**Surface energy and mean nearest-neighbour distance in films that contain gallium**

The table below lists the surface energy and mean nearest-neighbour distance of 12 films that contain gallium, all of which I calculated with PET-OMat-S in UPET 0.3.1.

```
crystal            crystal structure    film  surface energy (J/m²)  mean nearest-neighbour distance (Å)
GaAlN2(100)                   Pmn2_1   6.3 Å                  1.935                                1.850
GaN(110)                 zinc blende   8.1 Å                  1.749                                1.923
Al4GaP5(100)                     I-4  17.3 Å                  1.444                                2.351
AlGa2In2P5(11-20)                R3m   4.0 Å                  0.519                                2.360
AlGa3As2P2(11-20)                R3m   7.9 Å                  0.662                                2.398
Ga3Ni2(0001)                   P-3m1   9.9 Å                  1.359                                2.452
Ga3AlAs4(010)                     Cm  10.2 Å                  0.522                                2.466
AlGa4As5(100)                    I-4  13.5 Å                  0.859                                2.501
GaSb(10-10)                 wurtzite   3.7 Å                  0.345                                2.654
GaInSb2(100)                  Pmn2_1   4.5 Å                  0.327                                2.701
Al2Ga(001)                    I4/mmm  17.6 Å                  0.843                                2.869
SrGa2In2(010)                   Imm2   7.3 Å                  0.467                                2.912
```

The largest mean nearest-neighbour distance in the table belongs to SrGa2In2(010) (2.912 Å), the smallest to GaAlN2(100) (1.850 Å). A higher surface energy mostly goes with a smaller mean nearest-neighbour distance in this table. Compare AlGa4As5(100) and AlGa2In2P5(11-20). Although the surface energy of AlGa4As5(100) (0.859 J/m²) is higher than that of AlGa2In2P5(11-20) (0.519 J/m²), the mean nearest-neighbour distance of AlGa4As5(100) (2.501 Å) is larger than that of AlGa2In2P5(11-20) (2.360 Å).